### Defect formation energy and density of states near the Fermi level for point defects in crystals that contain selenium

For 7 point defects in crystals that contain selenium we ran PBEsol calculations in GPAW 26.7.0. The table shows the resulting defect formation energy and density of states near the Fermi level.

```
crystal   crystal structure                                                defect  defect formation energy (eV)  DOS within 0.4 eV of the Fermi level (states/eV per atom)
NiSe2                  Pa-3                   Ni-on-Se antisite, cell of 24 atoms                          1.16                                                      0.692
CuSe2                  Pnnm                   Cu-on-Se antisite, cell of 24 atoms                          1.45                                                      0.483
GaInSe2              P4/mmm                          In vacancy, cell of 31 atoms                          0.12                                                      0.363
KCu4Se3              P4/mmm                      N interstitial, cell of 33 atoms                          2.03                                                      0.387
ZnCuSe2                 R3m  Se vacancy (next to 3 Cu and 1 Zn), cell of 27 atoms                          1.54                                                      0.421
Pt3Se4S2               C2/m                      S interstitial, cell of 28 atoms                          2.73                                                      0.281
Zr2As3Se               P4mm                      H interstitial, cell of 25 atoms                          0.84                                                      0.251
```

Sorting by defect formation energy does not bring any clear order into density of states near the Fermi level for this set.

The defect energies are for neutral defects, with atoms exchanged with the pure elements.